For 20 crystals that contain aluminium I computed the density, minimum direct gap and volume per atom with optB88-vdW in CP2K, and the results are collected in the table below. The mean atomic mass given in the table is derived from the formula alone.

```
crystal,structure,mean atomic mass (u),density (g/cm³),minimum direct gap (eV),volume per atom (Å³)
AlBN2,Cmm2,16.5,2.285,2.6,11.96
AlBN2,R3m,16.5,3.281,4.2,8.33
LiAlS2,I-42d,24.5,2.061,3.6,19.75
GaAlN2,R3m,31.2,4.604,2.5,11.25
AlGa2N3,Immm,34.7,6.125,1.0,9.42
NbAlC2,P6_3mc,36.0,4.491,0.5,13.30
Al2GaP3,Imm2,36.1,2.864,2.1,20.93
Al2GaP3,I-4m2,36.1,2.872,1.9,20.87
GaAlP2,I-42d,39.7,3.149,1.8,20.91
Al2CdS4,spinel,42.1,3.502,2.5,19.95
Al3As2P,I-4m2,43.6,3.205,2.0,22.60
AlIn2N3,Immm,49.8,7.024,0.8,11.77
AlSe,C2/m,53.0,3.284,2.3,26.79
Al3Ga3As4P2,Cm,54.3,3.956,0.9,22.80
AlGaIn2P4,Pm,56.3,3.953,0.9,23.64
Al3In2As3P2,R3m,59.7,4.005,0.6,24.76
AlB7Sb8,Pmm2,67.3,4.465,0.3,25.03
AlGa4As5,R3m,68.0,4.715,0.2,23.97
AlSb,wurtzite,74.4,4.086,1.1,30.22
Al2GaSb3,Imm2,81.5,4.451,0.7,30.41
```

Al2GaSb3 has the largest volume per atom in the table at 30.41 Å³, while AlBN2 (R3m) has the smallest at 8.33 Å³. As a rough rule in this table, the volume per atom is larger for crystals whose mean atomic mass is higher, although not every pair follows it. One pair that goes against the trend is AlIn2N3 and Al2GaP3 (Imm2). The mean atomic mass is 49.8 u for AlIn2N3 and 36.1 u for Al2GaP3 (Imm2), while the volume per atom is 11.77 Å³ and 20.93 Å³, so the volume per atom of AlIn2N3 is smaller despite its higher mean atomic mass. For the 5 crystals that contain nitrogen, the mean volume per atom is 10.55 Å³. The rest of the table averages 23.06 Å³.